# Calculated volume per atom, density and transverse speed of sound for crystals of space group P4/mmm

The following values of volume per atom, density and transverse speed of sound were obtained by calculation for 12 crystals of space group P4/mmm. All calculations used r2SCAN as implemented in the unnamed plane-wave code.

```
crystal	volume per atom (Å³)	density (g/cm³)	transverse speed of sound (km/s)
AcLa	41.4	7.34	1.3
BaSrBiCl	38.4	5.08	1.9
BaSrSbCl	37.2	4.27	2.1
BaSrAsCl	33.0	4.22	2.3
In2Ru	21.1	8.69	2.6
Al3Ag	16.3	4.82	3.1
Nb5Cr4W	15.2	9.39	2.5
Ti2NiW	14.7	9.56	2.5
TiAlIr2	14.3	13.36	3.0
Al4Ni3Ru	12.1	6.58	4.0
HfTi3C4	10.8	7.12	5.2
TaNbV2C4	10.2	8.62	5.0
```

A higher transverse speed of sound mostly goes together with a smaller volume per atom in this table. An exception is found in Al3Ag and Ti2NiW: the transverse speed of sound of Al3Ag is higher (3.1 km/s against 2.5 km/s), but its volume per atom of 16.3 Å³ is larger than the 14.7 Å³ of Ti2NiW.